We calculate the maximum zone-centre phonon frequency without LO shift, effective hole mass, mean nearest-neighbour distance and bulk modulus of 11 crystals that contain phosphorus with PBEsol, using VASP, and collect the results in the table below.

<table>
<tr><th>crystal</th><th>max. phonon at Γ, no LO shift (cm⁻¹)</th><th>hole mass (mₑ)</th><th>mean nearest-neighbour distance (Å)</th><th>bulk modulus (GPa)</th></tr>
<tr><td>NbFeP (half-Heusler)</td><td>327</td><td>0.9</td><td>2.3815</td><td>230</td></tr>
<tr><td>BP (zinc blende)</td><td>810</td><td>0.3</td><td>1.9577</td><td>169</td></tr>
<tr><td>B2SbP (P-4m2)</td><td>704</td><td>0.2</td><td>2.0653</td><td>132</td></tr>
<tr><td>B6Sb5P (P31m)</td><td>697</td><td>0.3</td><td>2.1256</td><td>115</td></tr>
<tr><td>Al2BAs2P (I-4m2)</td><td>591</td><td>0.3</td><td>2.2574</td><td>92</td></tr>
<tr><td>Al3BAs2P2 (P3m1)</td><td>673</td><td>0.3</td><td>2.2515</td><td>87</td></tr>
<tr><td>Al3Ga2As2P3 (Cm)</td><td>432</td><td>0.2</td><td>2.3795</td><td>80</td></tr>
<tr><td>CaZn2P2 (P-3m1)</td><td>298</td><td>0.2</td><td>2.5063</td><td>75</td></tr>
<tr><td>Al3Ga2As4P (I-4m2)</td><td>423</td><td>0.2</td><td>2.4326</td><td>74</td></tr>
<tr><td>GaIn3P4 (P-4m2)</td><td>342</td><td>0.1</td><td>2.4816</td><td>70</td></tr>
<tr><td>CaMg2P2 (P-3m1)</td><td>328</td><td>0.3</td><td>2.6419</td><td>60</td></tr>
</table>

In most cases, a larger mean nearest-neighbour distance goes together with a lower bulk modulus. Compare NbFeP with B6Sb5P: NbFeP has the larger mean nearest-neighbour distance, 2.3815 Å against 2.1256 Å, while its bulk modulus of 230 GPa is higher than the 115 GPa of B6Sb5P. The mean nearest-neighbour distance of NbFeP (2.3815 Å) is close to that of Al3Ga2As2P3 (2.3795 Å), while their bulk moduli differ clearly: 230 GPa against 80 GPa. The bulk modulus ranges from 60 GPa for CaMg2P2 to 230 GPa for NbFeP. On average, the bulk modulus comes to 75 GPa for the 3 crystals that contain gallium and to 120 GPa for the rest.